# Crystals that contain aluminium: effective hole mass and formation energy

The table below gives the effective hole mass and formation energy of 8 crystals that contain aluminium, calculated with PBE in VASP.

| crystal | structure | hole mass (mₑ) | formation energy (eV/atom) |
|---|---|---|---|
| Sc3AlGa2N6 | C2/m | 0.599 | -1.1045 |
| YAl3N4 | Cmmm | 0.457 | -1.1144 |
| Y4AlInN6 | Pmmm | 0.424 | -1.1606 |
| YAlGaN3 | Imm2 | 0.421 | -0.8090 |
| Al6SbAs2P3 | Pm | 0.302 | -0.4702 |
| AlGa7SbP7 | Cm | 0.233 | -0.3636 |
| Al4GaAs5 | R3m | 0.188 | -0.4587 |
| Al2Ga2SbAs3 | Cmm2 | 0.098 | -0.3259 |

The formation energy is highest for Al2Ga2SbAs3 and lowest for Y4AlInN6, with values of -0.3259 eV/atom and -1.1606 eV/atom. As a rule, the formation energy is lower where the effective hole mass is larger, though the trend is not strict.

One exception is Sc3AlGa2N6. Its effective hole mass of 0.599 mₑ is larger than the 0.424 mₑ of Y4AlInN6, but its formation energy, -1.1045 eV/atom, is higher than that of Y4AlInN6, -1.1606 eV/atom. A similar effective hole mass does not mean a similar formation energy. For Y4AlInN6 and YAlGaN3, the effective hole mass is 0.424 mₑ and 0.421 mₑ, while the formation energy is -1.1606 eV/atom and -0.8090 eV/atom. The mean formation energy is -1.0471 eV/atom among the 4 crystals that contain nitrogen and -0.4046 eV/atom among those that do not.